Point defects in crystals that contain germanium: maximum gap near the Fermi level and maximum atomic spin moment

Below are the maximum gap near the Fermi level and maximum atomic spin moment of 8 point defects in crystals that contain germanium, each obtained from an r2SCAN calculation in VASP. The crystal structures were relaxed beforehand with LDA.

```
crystal     crystal structure                                      defect  max. gap near the Fermi level (eV)  max. spin moment of an atom (μB)
ZrGeO4                  I-4m2                  Nb-doped, cell of 30 atoms                                3.59                              0.71
GeC7                    P-43m                  Ca-doped, cell of 64 atoms                                1.06                              0.57
Si5GeN8                   I-4  Si vacancy (site 2 of 2), cell of 55 atoms                                3.12                              0.45
Si3Ge3N8                  P-6            N interstitial, cell of 29 atoms                                1.81                              0.36
Si2GeN4                P2_1/m                   S-doped, cell of 28 atoms                                1.61                              0.32
LuScTiGeO6                 R3                  Hf-doped, cell of 40 atoms                                1.79                              0.23
Mg2TiGeO6                  R3                  Bi-doped, cell of 40 atoms                                1.62                              0.18
Ge3N4                   Fd-3m                  Ga-doped, cell of 28 atoms                                2.69                              0.09
```

The largest maximum gap near the Fermi level belongs to Nb-doped ZrGeO4, at 3.59 eV. The smallest maximum gap near the Fermi level belongs to Ca-doped GeC7, at 1.06 eV. Sorting by the maximum atomic spin moment gives no recognizable order in the maximum gap near the Fermi level.